**Point defects in crystals that contain silver: calculated maximum gap near the Fermi level and maximum atomic spin moment**

The table below lists 9 point defects in crystals that contain silver together with their maximum gap near the Fermi level and maximum atomic spin moment, all of which were calculated with PBEsol in SIESTA. The structures used here were not relaxed with the same method but had been relaxed beforehand with r2SCAN.

| crystal | crystal structure | defect | max. gap near the Fermi level (eV) | max. spin moment of an atom (μB) |
|---|---|---|---|---|
| TaCr3Ag2S8 | R-3m | S vacancy (next to 1 Ag and 3 Cr), cell of 27 atoms | 0.3 | 3.09 |
| CrAgSe2 | R3m | Rb-doped, cell of 28 atoms | 0.2 | 3.08 |
| Mg2AlAgTe4 | I-42m | Ti-doped, cell of 40 atoms | 1.1 | 1.06 |
| AlAgS2 | I-42d | Ti-doped, cell of 32 atoms | 1.5 | 0.91 |
| InAgGeSe4 | I-4 | In vacancy, cell of 34 atoms | 0.4 | 0.39 |
| Nb4Ag2O11 | R3c | N-doped, cell of 34 atoms | 1.7 | 0.39 |
| Na4AgCl5 | Immm | S-doped, cell of 30 atoms | 2.4 | 0.32 |
| AlAgO2 | R-3m | Hg-doped, cell of 28 atoms | 1.1 | 0.13 |
| AlAgSiO4 | I-4 | Ga-doped, cell of 35 atoms | 2.2 | 0.11 |

Crystals with a larger maximum gap near the Fermi level tend to have a smaller maximum atomic spin moment, although this is a tendency rather than a strict rule. N-doped Nb4Ag2O11 and Hg-doped AlAgO2 run against this tendency. N-doped Nb4Ag2O11 has the larger maximum gap near the Fermi level (1.7 eV against 1.1 eV), while its maximum atomic spin moment of 0.39 μB is larger than the 0.13 μB of Hg-doped AlAgO2. The maximum gap near the Fermi level ranges from 0.2 eV for Rb-doped CrAgSe2 up to 2.4 eV for S-doped Na4AgCl5, so these two crystals mark the smallest and the largest maximum gap near the Fermi level in the table.